Crystals with the hcp structure compared by maximum zone-centre phonon frequency without LO shift, lattice parameter c and minimum optical phonon frequency

We calculated the maximum zone-centre phonon frequency without LO shift, lattice parameter c and minimum optical phonon frequency of 11 crystals with the hcp structure with PET-OMat-S. The calculations used UPET. The table gives the results.

```
crystal	max. phonon at Γ, no LO shift (cm⁻¹)	c (Å)	min. optical phonon at Γ (cm⁻¹)
Fe	293.6	3.88	257.41
Ni	291.8	4.07	130.83
Re	110.4	4.48	104.16
Al	285.8	4.79	123.16
Li	323.5	4.95	122.58
Ge	111.3	4.95	95.26
Hf	96.8	5.06	73.18
Sc	226.0	5.14	126.23
Ta	181.3	5.14	-68.20
Y	141.0	5.68	77.23
Sm	60.1	5.92	40.18
```

The lattice parameter c largely runs against the minimum optical phonon frequency. Crystals with a higher minimum optical phonon frequency mostly show a smaller lattice parameter c. Sc and Re go against this trend. The minimum optical phonon frequency of Sc is higher (126.23 cm⁻¹ against 104.16 cm⁻¹). Yet its lattice parameter c is larger: 5.14 Å against 4.48 Å. Sm has the largest lattice parameter c, 5.92 Å. Fe has the smallest lattice parameter c, 3.88 Å. In the phonon table, a negative frequency represents an imaginary one. An imaginary frequency implies that the structure is unstable in this form.